Films that contain phosphorus: mean nearest-neighbour distance, band gap and surface energy

The table lists the mean nearest-neighbour distance, band gap and surface energy of 13 films that contain phosphorus, as calculated with PBE in GPAW.

| crystal | crystal structure | film | mean nearest-neighbour distance (Å) | band gap (eV) | surface energy (J/m²) |
|---|---|---|---|---|---|
| Al3B2P5(100) | Imm2 | 3.6 Å | 2.06 | 1.438 | 0.654 |
| Al3BP4(010) | Cm | 9.3 Å | 2.16 | 1.477 | 0.616 |
| In2PN(11-20) | P3m1 | 3.9 Å | 2.17 | 1.515 | 0.352 |
| LiBeP(100) | P4/nmm | 3.6 Å | 2.22 | 1.844 | 0.644 |
| Al2In2BP5(010) | Cm | 5.8 Å | 2.24 | 0.431 | 0.698 |
| CaCo2P2(100) | I4/mmm | 7.7 Å | 2.29 | 0.000 | 1.239 |
| Ir2P(111) | antifluorite | 6.5 Å | 2.38 | 0.000 | 1.830 |
| Al2GaAsP2(010) | Imm2 | 17.6 Å | 2.39 | 1.020 | 0.915 |
| MoP(11-20) | WC type | 11.3 Å | 2.43 | 0.000 | 2.368 |
| ZrHfNiP(010) | P2_1/m | 5.4 Å | 2.46 | 0.000 | 2.063 |
| Nb3AsP2(010) | Imm2 | 5.1 Å | 2.48 | 0.000 | 2.436 |
| NbAsP(100) | C2/m | 16.1 Å | 2.57 | 0.000 | 1.481 |
| Na3P(0001) | P6_3/mmc | 13.3 Å | 2.90 | 0.468 | 0.324 |

In general, the mean nearest-neighbour distance is smaller where the band gap is larger. This does not hold for every pair. Na3P(0001) has a larger band gap than CaCo2P2(100) (0.468 eV against 0.000 eV), but a larger mean nearest-neighbour distance (2.90 Å against 2.29 Å). The tendency is also broken by LiBeP(100) and Al3B2P5(100). With 1.844 eV, the band gap of LiBeP(100) is larger than the 1.438 eV of Al3B2P5(100), whereas its mean nearest-neighbour distance of 2.22 Å is larger than the 2.06 Å of Al3B2P5(100). Among the listed crystals, the mean nearest-neighbour distance is largest for Na3P(0001), at 2.90 Å, and smallest for Al3B2P5(100), at 2.06 Å.